### Crystals that contain tantalum, formation energy and bulk modulus

This entry lists 12 crystals that contain tantalum together with their formation energy and bulk modulus, which I obtained from PET-OMAD-S calculations in UPET. The mean atomic mass is determined by the formula and is not a computed result.

```
crystal	structure	formation energy (eV/atom)	mean atomic mass (u)	bulk modulus (GPa)
TaNb2P3	P-3m1	-0.6247	76.6	182
Sc2Ta2AlGa3Si4	C2	-0.3606	66.7	122
Ta2WSi6	C222	-0.5063	79.4	190
TiTaSiC3	C222_1	-0.0221	48.8	193
HfTaVC3	P3m1	-0.7333	74.4	276
Ti2Ta2NbSi5	R3m	-0.3118	69.1	140
Hf2TaC3	I4/mmm	-0.9412	95.7	255
TiTaNb2	Pmmm	0.0346	103.7	141
TiTa2WSi4	Pmm2	-0.3547	88.2	183
Sc2TaNbN4	P-6m2	-1.6992	52.5	251
TaW3Si8	Cmmm	-0.4514	79.8	205
TaNb	P4/nmm	0.0003	136.9	161
```

- HfTaVC3 has the highest bulk modulus in the table, 276 GPa, and Sc2Ta2AlGa3Si4 the lowest, 122 GPa.
- Crystals with a higher formation energy mostly have a lower bulk modulus, though not without exceptions.
- Compare TiTaSiC3 with TaNb2P3: the first has the higher formation energy (-0.0221 eV/atom against -0.6247 eV/atom) and still the higher bulk modulus (193 GPa against 182 GPa).
- A further exception appears when I compare TaNb with Sc2Ta2AlGa3Si4. TaNb has the higher formation energy of the two, 0.0003 eV/atom against -0.3606 eV/atom, yet the bulk modulus of TaNb is higher, with 161 GPa against 122 GPa for Sc2Ta2AlGa3Si4.
- The 3 crystals that contain carbon have a mean bulk modulus of 241 GPa, the others one of 175 GPa.